Below you will find 19 crystals that contain selenium with their band gap and volume per atom, all of them computed with LDA in the unnamed plane-wave code.

| crystal | structure | band gap (eV) | volume per atom (Å³) |
|---|---|---|---|
| FeSe2 | Pnnm | 0.3 | 15.5 |
| Ni3Se4 | C2/m | 0.0 | 15.5 |
| Ta2Se | P4/nmm | 0.0 | 18.0 |
| MoSe2 | P6_3/mmc | 0.8 | 19.4 |
| ZnSe2 | Pa-3 | 0.7 | 19.6 |
| ZnSe | P4/nmm | 1.3 | 19.9 |
| As2Se | I4_1/amd | 0.0 | 20.6 |
| ZnSe | zinc blende | 1.2 | 21.6 |
| MnSe | zinc blende | 0.0 | 22.2 |
| InSe2 | P4/nmm | 0.0 | 22.3 |
| GaSe | P6_3/mmc | 0.8 | 23.5 |
| SnSe2 | CdI2 type | 0.2 | 24.6 |
| SnSe | Cmmm | 0.0 | 25.1 |
| SnSe | Pnma | 0.4 | 25.1 |
| MgSe | zinc blende | 2.5 | 25.3 |
| Hg3Se2S | P3m1 | 0.0 | 26.7 |
| HgCdSe2 | R3m | 0.0 | 27.5 |
| InSe | P-6m2 | 0.2 | 27.8 |
| InSe | P6_3/mmc | 0.3 | 28.0 |

Taking the 3 crystals that contain indium on their own, their volume per atom averages 26.0 Å³, against 21.9 Å³ for the rest. Knowing the band gap of one of these crystals doesn't tell you much about its volume per atom.